Net spin moments per atom computed for crystals that contain cobalt

For this table I ran GPAW with PW91 on 11 crystals that contain cobalt and took their net spin moments per atom from the output. The structures themselves come from an earlier relaxation with PBE. I added the mean atomic mass for comparison, but it comes straight from the formula rather than from the calculations.

```
crystal     structure  mean atomic mass (u)  net moment per atom (μB)
MnCoNi3Pd3      P-4m2                 76.15                      1.10
Fe13Co3        P4/mmm                 56.42                      2.29
Al4CoNiCu2     P4/mmm                 44.08                      0.06
MnCoB8           P2/m                 20.04                      0.10
Mn2CoAuP2      Pmn2_1                 71.29                      1.22
Fe4Co3Pt         Cmmm                 74.41                      2.13
Fe4Co3Ni       P4/mmm                 57.36                      2.12
Ta2NbCo8Mo       P3m1                 85.19                      0.37
InCoNi       P6_3/mmc                 77.48                      0.32
TiCo4W          F-43m                 77.91                      0.26
TaNbCo4         P-3m1                 84.93                      0.27
```

Fe13Co3 comes out on top in net spin moment per atom at 2.29 μB, while Al4CoNiCu2 sits at the bottom with 0.06 μB. There is no pattern I can make out linking mean atomic mass to net spin moment per atom for these crystals. The 3 crystals that contain iron have a mean net spin moment per atom of 2.18 μB. For the others it is 0.46 μB.